**Mean nearest-neighbour distance and minimum optical phonon frequency of crystals of space group Fmmm**

Calculations with PET-OMAD-S in UPET were carried out for 18 crystals of space group Fmmm, and the resulting mean nearest-neighbour distance and minimum optical phonon frequency are tabulated below.

```
crystal      mean nearest-neighbour distance (Å)  min. optical phonon at Γ (cm⁻¹)
VRe4                                        2.60                           -85.98
AlW6                                        2.71                           -49.62
Al3W2                                       2.68                            15.83
Mg3W2                                       2.73                            36.43
Ti2W5                                       2.72                            36.92
GeSn                                        2.68                            43.02
TaW6                                        2.73                            48.81
Nb3W2                                       2.74                            65.68
VW4                                         2.66                            72.63
Al2Mo                                       2.67                            94.73
NbW2Mo2Si10                                 2.61                           101.08
HfTaSi                                      2.65                           102.59
TaW2                                        2.73                           107.16
TaMoSi                                      2.55                           118.00
Nb2Mo                                       2.73                           122.63
TaMo2                                       2.71                           125.77
NbW2Si6                                     2.62                           134.88
NbMo2                                       2.70                           141.94
```

Among the crystals listed, the mean nearest-neighbour distance is largest for Nb3W2 at 2.74 Å and smallest for TaMoSi at 2.55 Å. For these crystals, the minimum optical phonon frequency shows no clear dependence on the mean nearest-neighbour distance.

A negative value in the table denotes an imaginary phonon frequency. Such a frequency indicates that the structure is not stable in this form.